Table of change in volume per atom and distance to the site's neighbours for silver-doped crystals that contain sulfur

We calculated the change in volume per atom and distance to the site's neighbours of 11 silver-doped crystals that contain sulfur with PET-OMat-S as implemented in UPET 0.3.1, and the values are collected in the table.

```
crystal	crystal structure	defect	change in volume (%)	mean distance to neighbours (Å)
Cd5Se4S	R3m	Ag-doped, cell of 30 atoms	-0.47	2.6402
ZnCd3Se2S2	P3m1	Ag-doped, cell of 32 atoms	0.98	2.6345
CuInS2	I-42d	Ag-doped, cell of 32 atoms	1.83	2.5304
HfZnCu2S4	I-4	Ag-doped, cell of 32 atoms	1.80	2.5235
MgZn2Cd3S6	P3m1	Ag-doped, cell of 36 atoms	-0.16	2.5160
Cu2ZnSnS4	I-4	Ag-doped, cell of 32 atoms	0.98	2.5003
Cu3AsS4	P-43m	Ag-doped, cell of 32 atoms	1.79	2.4910
ZnS	R3m	Ag-doped, cell of 32 atoms	1.20	2.4847
CuRh2S4	spinel	Ag-doped, cell of 28 atoms	2.22	2.4438
Cr2CuS4	spinel	Ag-doped, cell of 28 atoms	2.50	2.4198
CoNi2S4	I4_1/amd	Ag-doped, cell of 28 atoms	4.61	2.4097
```

With 4.61 %, Ag-doped CoNi2S4 showed the largest change in volume per atom of all entries. At the other end, the change in volume per atom of Ag-doped Cd5Se4S was -0.47 %. When the crystals were compared pairwise, the one with the larger distance to the site's neighbours usually had the smaller change in volume per atom.

Compared with Ag-doped Cu2ZnSnS4, Ag-doped CuInS2 had a larger distance to the site's neighbours (2.5304 Å against 2.5003 Å) but a larger change in volume per atom (1.83 % against 0.98 %), contrary to the trend. The 3 crystals that contain cadmium had a mean change in volume per atom of 0.12 %, compared with 2.12 % for the remainder.